Shear modulus, longitudinal speed of sound, density and bulk modulus of crystals that contain strontium

This table lists the shear modulus, longitudinal speed of sound, density and bulk modulus of 12 crystals that contain strontium, calculated with PET-MAD-S 1.6 in UPET.

| crystal | structure | shear modulus (GPa) | longitudinal speed of sound (km/s) | density (g/cm³) | bulk modulus (GPa) |
|---|---|---|---|---|---|
| CsSrBrCl2 | P4mm | 8.2 | 2.980 | 3.17 | 17.25 |
| SrCaMg4 | P6_3mc | 17.8 | 4.913 | 2.05 | 25.81 |
| Sr2Pb2Bi2AsCl3 | Cm | 10.3 | 2.643 | 6.18 | 29.48 |
| Sr2ZnH6 | I4/mmm | 26.7 | 4.445 | 3.85 | 40.61 |
| SrLa2P2Cl2 | Cc | 21.3 | 3.958 | 4.41 | 40.76 |
| SrPbCl4 | R-3m | 13.6 | 3.741 | 4.23 | 40.96 |
| SrAgSeCl | P4/nmm | 19.0 | 3.578 | 5.25 | 41.85 |
| SrAgHSe | P4/nmm | 24.8 | 3.747 | 5.73 | 47.34 |
| SrSnSe2 | Imma | 28.5 | 4.066 | 5.17 | 47.52 |
| BaSrZn2N2F2 | P2_1/m | 30.1 | 4.573 | 5.76 | 80.31 |
| BaSrZn2N2F2 | P4mm | 26.1 | 4.470 | 5.78 | 80.56 |
| SrTiO3 | cubic perovskite | 114.8 | 8.017 | 5.11 | 175.60 |

Within the table, the longitudinal speed of sound is highest for SrTiO3, at 8.017 km/s, and lowest for Sr2Pb2Bi2AsCl3, at 2.643 km/s. Crystals with a higher shear modulus tend to have a higher longitudinal speed of sound as well, although the relation is not strict.

The tendency does not hold for SrSnSe2 and SrCaMg4. Although the shear modulus of SrSnSe2 is higher (28.5 GPa compared with 17.8 GPa), its longitudinal speed of sound, 4.066 km/s, is lower than that of SrCaMg4, 4.913 km/s. For the 5 crystals that contain chlorine, the longitudinal speed of sound averages 3.380 km/s. The other crystals average 4.890 km/s.